## Calculated values of volume per atom and density for crystals of space group F-43m

For 14 crystals of space group F-43m, the volume per atom and density were calculated with MACE-MPA-0, using MACE. The results are collected in the following table. No calculation was needed for the mean atomic mass, which was obtained from the formula of each crystal.

| crystal | mean atomic mass (u) | volume per atom (Å³) | density (g/cm³) |
|---|---|---|---|
| Mn2RuSi | 60 | 12.1 | 8.199 |
| NaCaHfNbO6 | 43 | 13.4 | 5.348 |
| ScAl6GaN8 | 24 | 11.3 | 3.576 |
| ZrHfW4 | 168 | 18.7 | 14.904 |
| HfGeO4 | 53 | 25.6 | 3.412 |
| Ta4FeTe4Se4 | 124 | 24.9 | 8.227 |
| LuAlNiRe | 112 | 15.7 | 11.851 |
| CaLaAgTeO6 | 51 | 14.4 | 5.905 |
| MnNiAuGe | 96 | 15.0 | 10.603 |
| CaCdCo4O8 | 37 | 11.2 | 5.482 |
| MgMnRh4O8 | 44 | 11.7 | 6.248 |
| SrMgTaAlO6 | 42 | 11.7 | 5.920 |
| TiAgRhRu | 90 | 15.3 | 9.775 |
| LaTiAlPbO6 | 52 | 11.8 | 7.276 |

The largest volume per atom in the table was that of HfGeO4, 25.6 Å³, and the smallest was that of CaCdCo4O8, 11.2 Å³. Where the mean atomic mass was higher, the volume per atom was mostly larger too.

An exception was found in LuAlNiRe and HfGeO4. Although the mean atomic mass was higher for LuAlNiRe (112 u) than for HfGeO4 (53 u), the volume per atom of LuAlNiRe was smaller: 15.7 Å³ against 25.6 Å³. The crystals HfGeO4 and LaTiAlPbO6 had nearly the same mean atomic mass, 53 u and 52 u, but clearly different values of the volume per atom: 25.6 Å³ and 11.8 Å³.